For 19 crystals of space group Pm-3m, the volume per atom, bulk modulus and transverse speed of sound were calculated with LDA in Quantum ESPRESSO. The values are given below.

\begin{tabular}{lrrr}
\hline
crystal & volume per atom (Å³) & bulk modulus (GPa) & transverse speed of sound (km/s) \\
\hline
YPb3S4 & 23.863 & 71 & 1.77 \\
BaPb3Se4 & 29.305 & 54 & 1.86 \\
SnPb3Te4 & 31.787 & 50 & 1.93 \\
SrSn3Te4 & 31.492 & 49 & 2.00 \\
Pb4SeS3 & 25.557 & 64 & 2.03 \\
ScPb3S4 & 23.089 & 71 & 2.04 \\
BaCd3F8 & 13.906 & 108 & 2.04 \\
Ba3CdF8 & 16.972 & 82 & 2.19 \\
Li4IBr3 & 20.298 & 31 & 2.23 \\
La4PTe3 & 30.559 & 71 & 2.25 \\
Sc3AlPb & 24.791 & 54 & 2.54 \\
Sr4TeS3 & 28.196 & 51 & 2.76 \\
Y3PbS4 & 21.102 & 95 & 2.78 \\
Sc3PbS4 & 18.757 & 97 & 3.15 \\
Y4AsP3 & 21.878 & 95 & 3.58 \\
Hf4C3N & 11.773 & 278 & 3.97 \\
Ca4SeO3 & 16.401 & 91 & 4.16 \\
Ti3CdC & 14.283 & 171 & 4.26 \\
Ti4C3N & 9.514 & 294 & 6.42 \\
\hline
\end{tabular}

The transverse speed of sound of Ti4C3N, 6.42 km/s, is the highest transverse speed of sound in the table. At the other end stands YPb3S4 with 1.77 km/s. A tendency is seen for the transverse speed of sound to be lower in crystals whose volume per atom is larger.

An exception is Y4AsP3: its volume per atom is larger than that of BaCd3F8 (21.878 Å³ against 13.906 Å³), yet its transverse speed of sound is higher (3.58 km/s against 2.04 km/s). A mean transverse speed of sound of 4.88 km/s is found for the 3 crystals that contain carbon, against 2.46 km/s for the rest. Volumes calculated with LDA are usually slightly smaller than measured ones, so the densities come out slightly too high.